**Results for crystals that contain aluminium: band gap and mean nearest-neighbour distance**

For 14 crystals that contain aluminium, the band gap and mean nearest-neighbour distance given here were obtained from calculations with PW91, performed in GPAW 26.7.0. The mean atomic mass requires no calculation of the crystal, since it is fixed by the chemical formula.

| crystal | mean atomic mass (u) | band gap (eV) | mean nearest-neighbour distance (Å) |
|---|---|---|---|
| InAlSb2 (R3m) | 96.33 | 0.2 | 2.7284 |
| Al2SbAs (Pmn2_1) | 62.66 | 1.0 | 2.5301 |
| AlAs (wurtzite) | 50.95 | 1.7 | 2.4779 |
| CsAlO2 (Fd-3m) | 47.97 | 4.3 | 2.1861 |
| AlCu (NiAs type) | 45.26 | 0.0 | 2.5156 |
| AlCu (P4/mmm) | 45.26 | 0.0 | 2.6179 |
| Al2Ga (CdI2 type) | 41.23 | 0.0 | 2.8786 |
| TiAl2Co (Heusler) | 40.19 | 0.0 | 2.6251 |
| RbAlO2 (Fd-3m) | 36.11 | 3.4 | 2.1631 |
| YScAlN3 (P3m1) | 33.81 | 0.4 | 2.2264 |
| ScAl3 (Cu3Au type) | 31.48 | 0.0 | 2.9049 |
| LiAl2Co (Heusler) | 29.96 | 0.0 | 2.5425 |
| KAlO2 (Fd-3m) | 24.52 | 2.9 | 2.1514 |
| NaAlO2 (Fd-3m) | 20.49 | 1.5 | 2.1370 |

- The mean nearest-neighbour distance ranges from 2.1370 Å for NaAlO2 to 2.9049 Å for ScAl3.
- Crystals with a larger mean nearest-neighbour distance generally have a smaller band gap, although the relation is not strict.
- InAlSb2 and AlCu (NiAs type) do not follow the tendency. The mean nearest-neighbour distance is 2.7284 Å for InAlSb2 and 2.5156 Å for AlCu (NiAs type), so larger for InAlSb2, while the band gap of InAlSb2 (0.2 eV) is larger than that of AlCu (NiAs type) (0.0 eV).

Band gaps from PW91 are, as a rule, somewhat smaller than the measured ones.